Point defects in crystals that contain aluminium: distance to the site's neighbours, change in volume per atom and density of states near the Fermi level

This table gives distance to the site's neighbours, change in volume per atom and density of states near the Fermi level for 10 point defects in crystals that contain aluminium. They were computed in the unnamed plane-wave code at the r2SCAN level.

```
crystal    crystal structure                      defect  mean distance to neighbours (Å)  change in volume (%)  DOS within 0.4 eV of the Fermi level (states/eV per atom)
AlPd                   P2_13  Ni-doped, cell of 32 atoms                             2.74                  -0.9                                                      0.268
Ti6AlSiC4              P-6m2   O-doped, cell of 48 atoms                             2.15                  -0.5                                                      0.323
Sc9Al3O2               P-3m1  Zn-doped, cell of 28 atoms                             3.10                  -0.4                                                      0.830
Al3Ni2                 P-3m1  Co-doped, cell of 45 atoms                             2.51                  -0.1                                                      0.279
AlAs               NiAs type  Ga-doped, cell of 48 atoms                             2.65                   0.3                                                      0.195
Al3Ir               P6_3/mmc                      25% Pt                             2.69                   0.3                                                      0.154
ThAlRh                 P-62m  Pt-doped, cell of 27 atoms                             2.79                   0.4                                                      0.585
Al4NiPt3                  R3  Li-doped, cell of 32 atoms                             2.67                   0.8                                                      0.142
Zr5Al2C3                R-3m   B-doped, cell of 30 atoms                             2.37                   1.0                                                      0.323
TiAl                  P4/mmm  Hf-doped, cell of 32 atoms                             2.88                   1.1                                                      0.814
```

No clear connection between the change in volume per atom and the distance to the site's neighbours appears in these data. The change in volume per atom is largest for Hf-doped TiAl (1.1 %) and smallest for Ni-doped AlPd (-0.9 %).